The table below lists distance to the site's neighbours and change in volume per atom for 11 point defects in crystals that contain selenium, calculated with r2SCAN+D3(BJ) in VASP 6.6.1.

```
crystal     crystal structure                      defect  mean distance to neighbours (Å)  change in volume (%)
WTeSe                   P-6m2  Bi-doped, cell of 24 atoms                           3.0266                  6.24
SnSe2               CdI2 type   I-doped, cell of 27 atoms                           3.0600                  3.53
PtTeSe                   C2/m                    12.5% In                           2.7292                  1.42
SnSeS                  P6_3mc                      25% Cl                           2.8119                  0.60
W2Se3S                   P3m1  Cl-doped, cell of 24 atoms                           2.5343                  0.40
W4SeS7                   P3m1  As-doped, cell of 36 atoms                           2.5316                 −0.10
HfSnSe4                 P-3m1                    16.7% Nb                           2.6104                 −0.43
TiSe2               CdI2 type   S-doped, cell of 27 atoms                           2.4140                 −0.64
BiSb3Te5Se                R3m  Ti-doped, cell of 30 atoms                           2.8714                 −1.36
Ga4Te3Se                 P3m1   P-doped, cell of 32 atoms                           2.3326                 −3.09
PtSe2               CdI2 type  Si-doped, cell of 27 atoms                           2.4478                 −4.82
```

In most cases, the crystal with the larger distance to the site's neighbours also has the larger change in volume per atom. Ti-doped BiSb3Te5Se and Cl-doped W2Se3S do not fit the tendency. The distance to the site's neighbours of Ti-doped BiSb3Te5Se is larger (2.8714 Å against 2.5343 Å), while its change in volume per atom is smaller (−1.36 % against 0.40 %).